Calculated mean nearest-neighbour distance, elastic constant C11 and transverse speed of sound for crystals that contain osmium

For 8 crystals that contain osmium, the mean nearest-neighbour distance, elastic constant C11 and transverse speed of sound were calculated at the PBEsol level using GPAW 26.7.0. The results are collected in the following table.

| crystal | mean nearest-neighbour distance (Å) | C11 (GPa) | transverse speed of sound (km/s) |
|---|---|---|---|
| LuYAgOs (F-43m) | 2.9582 | 164.24 | 1.973 |
| OsPb (P2_13) | 2.7427 | 207.90 | 1.333 |
| TiOsTe (half-Heusler) | 2.6384 | 259.91 | 2.471 |
| Al2RhOs (Heusler) | 2.5870 | 392.14 | 3.457 |
| AlOs2Mo (Heusler) | 2.6382 | 423.22 | 2.889 |
| HfOs (CsCl type) | 2.7924 | 435.65 | 2.635 |
| OsB2 (P6_3/mmc) | 1.9695 | 489.51 | 3.873 |
| TiOs (CsCl type) | 2.6511 | 495.81 | 3.222 |

Of all entries, LuYAgOs has the largest mean nearest-neighbour distance (2.9582 Å) and OsB2 the smallest (1.9695 Å). As a rule, though not without exception, a crystal with a larger mean nearest-neighbour distance has a lower transverse speed of sound. The trend does not hold for every pair. LuYAgOs has the larger mean nearest-neighbour distance (2.9582 Å against 2.7427 Å), yet its transverse speed of sound is higher than that of OsPb (1.973 km/s against 1.333 km/s).